### Crystals that contain tellurium and their density and maximum zone-centre phonon frequency without LO shift

The table lists the density and maximum zone-centre phonon frequency without LO shift of 9 crystals that contain tellurium, calculated with SevenNet-l3i5+D3(BJ) in SevenNet.

```
crystal                density (g/cm³)  max. phonon at Γ, no LO shift (cm⁻¹)
Ga4Te2SeS (P3m1)                  4.95                                   271
Ga4TeSe3 (P3m1)                   5.09                                   274
CdTe (wurtzite)                   5.72                                   145
AlInCu2Te4 (I-4)                  5.72                                   303
InTe (R3m)                        5.76                                   191
Y2TeO2 (I4/mmm)                   5.92                                   493
Zn3PbTe4 (P3m1)                   5.95                                   183
Sb6Te6Se2S (Cm)                   6.46                                   201
GaAuTeSe (I2_12_12_1)             7.14                                   193
```

No consistent trend connects the density with the maximum zone-centre phonon frequency without LO shift in this table. The density is almost equal for Y2TeO2 (5.92 g/cm³) and Zn3PbTe4 (5.95 g/cm³), whereas the maximum zone-centre phonon frequency without LO shift is 493 cm⁻¹ and 183 cm⁻¹, respectively. GaAuTeSe shows the highest density, 7.14 g/cm³. At the other end, Ga4Te2SeS has the lowest density, 4.95 g/cm³.